Table of ionisation energy and band gap for films that contain oxygen

r2SCAN+D4 calculations in VASP 6.6.1 give the ionisation energy and band gap shown below for 7 films that contain oxygen. Relaxation of the structures was done earlier with PBE.

| crystal | crystal structure | film | ionisation energy (eV) | band gap (eV) |
|---|---|---|---|---|
| CdO(110) | zinc blende | 5.5 Å | 5.74 | 1.1 |
| Mg3ZnO4(11-20) | P3m1 | 6.6 Å | 5.73 | 2.8 |
| MgO(100) | P4_2/mnm | 11.1 Å | 5.75 | 3.6 |
| Al2O3(0001) | R-3c | 4.4 Å | 5.84 | 4.1 |
| LaCuSO(100) | P4/nmm | 8.0 Å | 4.06 | 1.9 |
| SiO2(001) | P4_12_12 | 7.1 Å | 8.45 | 4.1 |
| Li2SO4(001) | P2_1/c | 8.0 Å | 7.36 | 6.5 |

Values of ionisation energy run from 4.06 eV (LaCuSO(100)) up to 8.45 eV (SiO2(001)). Broadly, a crystal with a higher ionisation energy also has a larger band gap. This does not hold for CdO(110) and Mg3ZnO4(11-20). Although CdO(110) has the higher ionisation energy (5.74 eV against 5.73 eV), its band gap of 1.1 eV is smaller than the 2.8 eV of Mg3ZnO4(11-20). Similar ionisation energy, different band gap: CdO(110) has 5.74 eV and 1.1 eV, MgO(100) has 5.75 eV and 3.6 eV.